In this example we computed the elastic constant C11, elastic constant C44 and bulk modulus of 7 crystals that contain carbon. Every calculation used PBEsol and was run in ABINIT.

\begin{tabular}{lrrr}
\hline
crystal & C11 (GPa) & C44 (GPa) & bulk modulus (GPa) \\
\hline
TiSiC2 (R3m) & 348 & 23 & 189.1 \\
TaC (rock salt) & 780 & 184 & 345.4 \\
NbC (rock salt) & 715 & 172 & 321.4 \\
HfTa2C3 (I4/mmm) & 587 & 189 & 312.4 \\
Hf2TiC3 (P-3m1) & 495 & 196 & 254.6 \\
VC (rock salt) & 706 & 198 & 327.5 \\
SiC (zinc blende) & 390 & 244 & 221.4 \\
\hline
\end{tabular}

Next we compared the bulk modulus with the elastic constant C11. Crystals with a higher bulk modulus mostly had a higher elastic constant C11 as well, though not in every case. The trend breaks for VC and NbC. Although the bulk modulus of VC is higher (327.5 GPa, compared with 321.4 GPa for NbC), the elastic constant C11 of VC is lower (706 GPa, compared with 715 GPa). We then looked at a series in which one element moved down its group while the rest stayed the same: VC 327.5 GPa, NbC 321.4 GPa, TaC 345.4 GPa. Here the bulk modulus went up at some steps and down at others.